# Formation energy, elastic constant C33, elastic constant C44 and shear modulus of crystals that contain gallium, calculated

Scope: 12 crystals that contain gallium. Quantities: formation energy, elastic constant C33, elastic constant C44 and shear modulus. All were calculated with PBE+D3(BJ) in the unnamed plane-wave code.

```
crystal      structure  formation energy (eV/atom)  C33 (GPa)  C44 (GPa)  shear modulus (GPa)
Ga3InTe2Se2       P3m1                     -0.3695      33.47         11                 16.7
Ga4Te2SeS         P3m1                     -0.4278      33.86         10                 17.4
GaIn3Se3S         P3m1                     -0.5126      34.59         10                 15.9
GaSe               R3m                     -0.5616      35.05         10                 19.5
GaInTe2         P6_3mc                     -0.2681      35.10         10                 14.8
Ga3InSe4          P3m1                     -0.5235      35.16         11                 18.3
GaInSe2          P-3m1                     -0.4927      37.49          9                 16.1
Ga4Se3S           P3m1                     -0.5960      37.73          9                 19.3
Ga3InSe2S2        P3m1                     -0.5976      37.99          9                 18.6
Ga2Tl2Se3S        P3m1                     -0.3248      38.88          9                 15.1
GaTlTeSe         P-6m2                     -0.2229      40.82          8                 13.5
GaInSe3            R3m                     -0.5197      46.42         10                 17.6
```

The formation energy ranges from -0.5976 eV/atom for Ga3InSe2S2 to -0.2229 eV/atom for GaTlTeSe. In most cases, a higher formation energy goes with a lower shear modulus. Ga3InTe2Se2 and GaIn3Se3S go against this. Ga3InTe2Se2 has the higher formation energy (-0.3695 eV/atom against -0.5126 eV/atom), yet its shear modulus is higher: 16.7 GPa against 15.9 GPa. The 4 crystals that contain tellurium have a mean formation energy of -0.3221 eV/atom. The others average -0.5161 eV/atom.